Table of formation energy and elastic constant C13 for crystals that contain copper

The following entries cover 9 crystals that contain copper. Their formation energy and elastic constant C13 are calculated values, obtained with PET-OMat-S in UPET 0.3.1.

| crystal | structure | formation energy (eV/atom) | C13 (GPa) |
|---|---|---|---|
| NaCu4Se4 | P-3m1 | -0.30 | 12.4 |
| Ac4CuHgGe2 | R-3m | -0.44 | 36.4 |
| ScCuSe2 | I-42d | -0.97 | 54.6 |
| Cu5Se2S3 | R3m | -0.16 | 65.8 |
| Al4CuRh | P4/mmm | -0.36 | 89.7 |
| NiCuRh | P3m1 | 0.07 | 104.4 |
| Ga2CuPt | P4/mmm | -0.29 | 110.0 |
| CoCu | P4/nmm | 0.08 | 137.7 |
| CuRuMo2 | P4mm | 0.22 | 196.0 |

The formation energy is highest for CuRuMo2 and lowest for ScCuSe2, the two values being 0.22 eV/atom and -0.97 eV/atom. On the whole, the formation energy is higher where the elastic constant C13 is higher. Compared with NaCu4Se4, ScCuSe2 has the higher elastic constant C13 (54.6 GPa against 12.4 GPa) and yet the lower formation energy (-0.97 eV/atom against -0.30 eV/atom). Splitting the table gives a mean formation energy of -0.48 eV/atom for the 3 crystals that contain selenium and of -0.12 eV/atom for all others.